Computed maximum gap near the Fermi level and maximum atomic spin moment across a set of point defects in crystals that contain chlorine

Using SIESTA 5.4.2, the maximum gap near the Fermi level and maximum atomic spin moment of the 6 point defects in crystals that contain chlorine collected in this table were computed with RPBE. Before these calculations, the structures had been relaxed with PBEsol.

```
crystal	crystal structure	defect	max. gap near the Fermi level (eV)	max. spin moment of an atom (μB)
CdHClO	P6_3mc	H vacancy, cell of 31 atoms	2.21	0.85
PbCl2	–	4.17% Te, sheet	2.54	0.63
LuYCl6	–	S-doped, sheet, cell of 32 atoms	3.34	0.90
Cs4IClF2	P4/m	Se-doped, cell of 32 atoms	3.41	0.78
K2BrCl	R-3m	Br vacancy, cell of 27 atoms	4.01	0.13
Cs3Rb3IBr2Cl3	Cmm2	Cs vacancy (next to 2 Br, 4 Cl, 4 Cs, 2 I and 2 Rb), cell of 35 atoms	4.78	0.19
```

The smallest maximum atomic spin moment is found for the Br vacancy in K2BrCl (0.13 μB), the largest maximum atomic spin moment for S-doped LuYCl6 (0.90 μB). There is a general tendency for the maximum atomic spin moment to be smaller where the maximum gap near the Fermi level is larger. This does not hold for S-doped LuYCl6 compared with the H vacancy in CdHClO. With a larger maximum gap near the Fermi level, 3.34 eV versus 2.21 eV, S-doped LuYCl6 nonetheless has a larger maximum atomic spin moment, 0.90 μB versus 0.85 μB.